Density and bulk modulus of crystals that contain tungsten

For each of 7 crystals that contain tungsten, the density and bulk modulus were calculated with PW91, using SIESTA, and are entered in the table.

\begin{tabular}{lrr}
\hline
crystal & density (g/cm³) & bulk modulus (GPa) \\
\hline
Li2TiWO6 (R3) & 5.208 & 87 \\
RuWO4 (Cmmm) & 8.701 & 256 \\
TiWCN (R3m) & 10.437 & 296 \\
MgW2 (cubic Laves) & 11.815 & 171 \\
WN (wurtzite) & 13.745 & 303 \\
WN (WC type) & 15.754 & 377 \\
WN (NiAs type) & 15.961 & 379 \\
\hline
\end{tabular}

The density broadly follows the bulk modulus: a higher bulk modulus usually comes with a higher density. Compare RuWO4 with MgW2: RuWO4 has the higher bulk modulus (256 GPa against 171 GPa) but the lower density (8.701 g/cm³ against 11.815 g/cm³).